Calculated values of the mean nearest-neighbour distance, band gap and layer spacing are reported for 14 sheets that contain iodine. GPAW was used throughout, with PBE+D3(BJ) as the method.

```
crystal                          form  mean nearest-neighbour distance (Å)  band gap (eV)  layer spacing (Å)
AlCuAsI                      4 layers                               2.4991          0.000             6.9994
TiIN                         2 layers                               2.2738          0.000             8.8968
TiPI                         3 layers                               2.5639          0.000             6.0632
WMoAs2I2                     2 layers                               2.6420          0.000            12.8820
YCI                          2 layers                               2.2446          0.000            10.3760
LaYC2I2                      2 layers                               2.3020          0.000            10.5818
ZrTiI2N2                     2 layers                               2.3368          0.369             9.1623
AlCuI4                       2 layers                               2.7492          0.511             6.6327
Be2PI                        2 layers                               2.1753          0.635             6.6079
AsI3                         2 layers                               2.8699          2.067             6.8333
CdI2      parallel, I over a deeper I                               2.9993          2.362             6.8568
PbI2      parallel, I over a deeper I                               3.2407          2.428             7.0132
Bi2I3Br3                     2 layers                               2.9603          2.457             6.7968
MgIBr                        2 layers                               2.7743          3.411             6.5616
```

- Although AlCuI4 and MgIBr have nearly equal values of the mean nearest-neighbour distance, 2.7492 Å and 2.7743 Å, the band gap is 0.511 eV for AlCuI4 and 3.411 eV for MgIBr.
- A tendency for the band gap to be larger in crystals whose mean nearest-neighbour distance is larger can be seen in the table.
- Contrary to this tendency, TiPI has a larger mean nearest-neighbour distance than Be2PI (2.5639 Å against 2.1753 Å), while its band gap is smaller (0.000 eV against 0.635 eV).